Mean nearest-neighbour distance, formation energy and density of crystals of four elements

Below you'll find 14 crystals of four elements with their mean nearest-neighbour distance, formation energy and density. These are calculated values. The method was PBEsol, run in VASP 6.6.1.

| crystal | structure | mean nearest-neighbour distance (Å) | formation energy (eV/atom) | density (g/cm³) |
|---|---|---|---|---|
| Cs2S3N2O3 | Pm | 1.786 | -0.5668 | 3.1 |
| TaSi2GeO8 | Pmm2 | 1.810 | -2.2315 | 5.6 |
| NdYTa2O8 | P2 | 1.987 | -3.3178 | 8.0 |
| Nb2VCN2 | C2 | 2.157 | -0.9673 | 7.6 |
| Sc3GaInN5 | Imm2 | 2.187 | -1.2136 | 5.8 |
| YSc3Ga3N7 | R3m | 2.196 | -1.1806 | 5.8 |
| Y3ScGa2N6 | Pmmm | 2.314 | -1.1564 | 5.9 |
| Ca2ZnCdO4 | P4/mmm | 2.318 | -2.0927 | 5.3 |
| Li2FeP2Se6 | P312 | 2.342 | -0.4241 | 4.4 |
| Pd3PtSi2Ge2 | Pm | 2.454 | -0.5818 | 9.7 |
| Zn2Hg4Te3S3 | P3m1 | 2.568 | -0.2289 | 7.1 |
| Cd4HgTeSe4 | Cm | 2.653 | -0.4436 | 6.2 |
| CuAuPd2Sn2 | P-3m1 | 2.698 | -0.2806 | 11.7 |
| Sr4Li4Al3Sn | P3m1 | 3.061 | -0.1844 | 2.9 |

The largest mean nearest-neighbour distance belongs to Sr4Li4Al3Sn, with 3.061 Å. The smallest belongs to Cs2S3N2O3, with 1.786 Å. Crystals with a larger mean nearest-neighbour distance mostly have a higher formation energy as well. It is a tendency, not a strict rule. Compare Ca2ZnCdO4 with Cs2S3N2O3. Ca2ZnCdO4 has the larger mean nearest-neighbour distance of the two, 2.318 Å against 1.786 Å. Its formation energy is still lower, -2.0927 eV/atom against -0.5668 eV/atom. The mean nearest-neighbour distance hardly differs between Ca2ZnCdO4 and Li2FeP2Se6 (2.318 Å and 2.342 Å). The formation energy does: -2.0927 eV/atom for Ca2ZnCdO4, -0.4241 eV/atom for Li2FeP2Se6.